Crystals that contain niobium: elastic constant C13 and volume per atom

The table covers 12 crystals that contain niobium. Its columns give the elastic constant C13 and volume per atom, as calculated with rVV10 in the unnamed plane-wave code.

| crystal | structure | C13 (GPa) | volume per atom (Å³) |
|---|---|---|---|
| NbTe2 | P6_3/mmc | 14.57 | 28.25 |
| NbFeTe2Se2 | P-6m2 | 17.27 | 23.92 |
| NbVS4 | P-6m2 | 13.10 | 19.10 |
| NbMoS4 | P-6m2 | 11.67 | 19.29 |
| NbWSe4 | P-6m2 | 13.10 | 22.13 |
| TaNbS4 | P-6m2 | 11.82 | 19.79 |
| NbSbSe4 | P-6m2 | 18.60 | 25.13 |
| NbTeSe | P-3m1 | 19.69 | 25.38 |
| Ta3NbS8 | P-3m1 | 14.69 | 19.99 |
| Nb3SnS8 | P-3m1 | 13.81 | 21.65 |
| NbSe2 | P6_3/mmc | 13.86 | 23.05 |
| Hf3NbS8 | P-3m1 | 11.63 | 21.94 |

NbTe2 has the largest volume per atom in the table (28.25 Å³). The smallest belongs to NbVS4 (19.10 Å³). The elastic constant C13 and the volume per atom tend to rise together. A higher elastic constant C13 usually goes with a larger volume per atom.

NbVS4 and Hf3NbS8 are an exception. NbVS4 has the higher elastic constant C13 (13.10 GPa against 11.63 GPa). Yet its volume per atom is smaller, at 19.10 Å³ against 21.94 Å³. The mean volume per atom is 25.85 Å³ for the 3 crystals that contain tellurium. It is 21.34 Å³ for the rest.